## Table of density of states near the Fermi level, defect formation energy and maximum shift of a host atom: point defects in crystals that contain silicon

Below are the density of states near the Fermi level, defect formation energy and maximum shift of a host atom of 17 point defects in crystals that contain silicon, as calculated using r2SCAN in VASP.

```
crystal     crystal structure                                                      defect  DOS within 0.4 eV of the Fermi level (states/eV per atom)  defect formation energy (eV)  max. shift of a host atom (Å)
Zr3Ti2Si3            P6_3/mcm                            B interstitial, cell of 33 atoms                                                       0.56                         -0.69                           0.04
W2MoSi5Ge                  Cm  Mo-on-W antisite (next to 3 Ge and 7 Si), cell of 27 atoms                                                       0.11                         -0.54                           0.01
ZrHfTa2Si4               Pmm2           Hf-on-Ta antisite (site 1 of 2), cell of 32 atoms                                                       0.43                         -0.28                           0.12
Si3GeSnC3                  Cm                         Si-on-Ge antisite, cell of 32 atoms                                                       0.07                         -0.18                           0.03
Si3C                     P3m1                  Si vacancy (site 1 of 9), cell of 35 atoms                                                       0.14                          0.21                           0.47
NaLaNi4Si2              P-6m2                           Na interstitial, cell of 33 atoms                                                       0.59                          0.21                           0.44
Ti2PdIrSi4                 Pm                                Pd vacancy, cell of 31 atoms                                                       0.44                          0.93                           0.49
Pt8Si3Ge                 C2/m           Ge-on-Si antisite (site 2 of 2), cell of 24 atoms                                                       0.25                          1.00                           0.05
TiTaMo2Si8               C222                            H interstitial, cell of 25 atoms                                                       0.34                          1.25                           0.24
WMoSiC                   P3m1                                Si vacancy, cell of 35 atoms                                                       0.47                          1.35                           0.12
WMoSi4                 P2_1/m                            O interstitial, cell of 25 atoms                                                       0.14                          1.77                           0.30
HfSi                     Pnma                            B interstitial, cell of 33 atoms                                                       0.29                          1.86                           0.28
W3MoSi8                  P2/m                  Si vacancy (site 1 of 4), cell of 23 atoms                                                       0.35                          2.84                           0.12
HfTiSi3Ge                  Cm                  Ti vacancy (site 2 of 2), cell of 23 atoms                                                       0.28                          3.00                           0.11
ZrSiO                  P4/nmm                                Zr vacancy, cell of 23 atoms                                                       0.16                          3.15                           0.21
YRu2Si2                I4/mmm                                Si vacancy, cell of 24 atoms                                                       0.62                          4.87                           0.09
W3Si5Ge                  Fmm2  Ge-on-W antisite (next to 3 Ge and 7 Si), cell of 27 atoms                                                       0.21                          5.31                           0.08
```

For defect formation energy, the extremes are the Ge-on-W antisite in W3Si5Ge at 5.31 eV and the B interstitial in Zr3Ti2Si3 at -0.69 eV, the former being the highest and the latter the lowest in the table. For this set of crystals, knowing the defect formation energy gives little guide to the maximum shift of a host atom. All defects are taken as neutral. Energies refer to exchange of atoms with the pure elements.